## Calculated maximum zone-centre phonon frequency without LO shift, formation energy and Debye temperature for crystals of two elements

Here are calculated values for 6 crystals of two elements, covering maximum zone-centre phonon frequency without LO shift, formation energy and Debye temperature, obtained with HSE06 using the unnamed code.

```
crystal,structure,"max. phonon at Γ, no LO shift (cm⁻¹)",formation energy (eV/atom),elastic Debye temperature (K)
ThBi,NiAs type,124,-0.72,171
PdSn2,fluorite,141,-0.45,201
RhSn2,fluorite,165,-0.54,238
WMo,CsCl type,189,-0.01,433
NbMo,CsCl type,262,-0.14,341
Al2Co,antifluorite,334,-0.08,476
```

The Debye temperature spans from 171 K for ThBi up to 476 K for Al2Co. Crystals with a higher Debye temperature tend to have a higher maximum zone-centre phonon frequency without LO shift as well, though the trend is not strict. One pair that goes against the trend is WMo and NbMo. The Debye temperature is 433 K for WMo and 341 K for NbMo, while the maximum zone-centre phonon frequency without LO shift is 189 cm⁻¹ and 262 cm⁻¹, so the maximum zone-centre phonon frequency without LO shift of WMo is lower despite its higher Debye temperature.